### Films that contain gallium, with calculated electron affinity, mean nearest-neighbour distance and band gap

The table lists electron affinity, mean nearest-neighbour distance and band gap for 19 films that contain gallium. All values were calculated with r2SCAN in GPAW 26.7.0.

```
crystal	crystal structure	film	electron affinity (eV)	mean nearest-neighbour distance (Å)	band gap (eV)
GaB2As3(100)	Imm2	5.4 Å	5.3	2.1200	0.240
AlGaS3(010)	Cc	12.8 Å	4.2	2.2332	2.489
Ga2BAs3(11-20)	P3m1	7.7 Å	4.2	2.2399	1.030
ZnGa2S4(101)	I-42m	18.6 Å	4.3	2.2689	2.289
Ga2SeS(100)	Pmn2_1	9.3 Å	4.1	2.3219	1.429
Ga2AsP(11-20)	R3m	4.0 Å	3.5	2.3317	2.159
Ga3As2P(010)	Imm2	11.8 Å	4.0	2.3932	1.310
Ga3AlAs4(11-20)	P3m1	4.0 Å	3.7	2.3943	2.156
Ga2GeS(110)	I-42d	11.9 Å	4.0	2.4073	1.184
GaAlAs2(11-20)	R3m	8.0 Å	4.0	2.4359	1.428
AlGa2As3(010)	Imm2	6.0 Å	4.9	2.4423	0.600
GaAs(110)	zinc blende	6.0 Å	4.7	2.4457	0.546
Al2GaAs3(010)	Imm2	18.3 Å	4.1	2.4478	1.311
AlGaSbAs(11-20)	P3m1	4.2 Å	3.7	2.4491	1.896
AlGa2SbAs2(100)	I-4m2	6.2 Å	4.8	2.4891	0.265
AlGa2Sb2As(11-20)	P3m1	4.2 Å	3.7	2.5059	1.687
Ga2InSbAs2(100)	Imm2	8.4 Å	3.8	2.5108	1.184
Ga2Te5(100)	I4/m	7.9 Å	4.1	2.6403	1.521
GaIn2Sb2As(11-20)	P3m1	6.6 Å	4.4	2.6440	0.470
```

No clear trend connects mean nearest-neighbour distance with band gap for these crystals. The largest mean nearest-neighbour distance is that of GaIn2Sb2As(11-20), at 2.6440 Å. The smallest mean nearest-neighbour distance is that of GaB2As3(100), at 2.1200 Å.